Crystals that contain yttrium: band gaps

For 7 crystals that contain yttrium, the band gaps were calculated with revPBE, using GPAW 26.7.0. The results are gathered in the table below. These calculations start from structures that had been relaxed with PBE, not with the method used for the values themselves. The mean atomic mass in the table is not a result of the calculations. It follows directly from the formula.

```
crystal           mean atomic mass (u)  band gap (eV)
YBi (rock salt)                  148.9           0.00
YClO (P4/nmm)                     46.8           5.22
Y2CdSe4 (spinel)                  86.6           0.70
YNbZnPt (Pm)                     110.6           0.00
Y2Se2S (P-6m2)                    73.6           0.99
LaYTa2S8 (Cm)                     70.5           0.35
LuYAl2O6 (I-42m)                  41.4           3.91
```

The mean atomic mass and the band gap tend to move in opposite directions: where the mean atomic mass is higher, the band gap is mostly smaller. YClO and LuYAl2O6 are one example that goes against this tendency. YClO has the higher mean atomic mass (46.8 u against 41.4 u), but its band gap is larger: 5.22 eV against 3.91 eV.